We calculated the band gaps for 8 crystals of space group P1 that contain silicon, using PBE in VASP, and collected the results in the table that follows. We didn't calculate the mean atomic mass. You can read it off the chemical formula.

```
crystal,band gap (eV),mean atomic mass (u)
ZnPt9Si6,0.00,124.4
TiTa3Si8,0.00,67.9
HfIn4SiO6,0.88,63.5
Ni3Si,0.00,51.0
Zn2Ga3Si3N8,0.00,33.5
Si32C,0.15,27.6
SiGeO4,4.40,27.5
Si5C19,1.13,15.4
```

If you sort by band gap, the mean atomic masses tend to drop as you go, so a larger band gap mostly goes with a lower mean atomic mass. Compare HfIn4SiO6 with Zn2Ga3Si3N8. The band gap is larger for HfIn4SiO6 (0.88 eV against 0.00 eV), but the mean atomic mass of HfIn4SiO6 is higher (63.5 u against 33.5 u).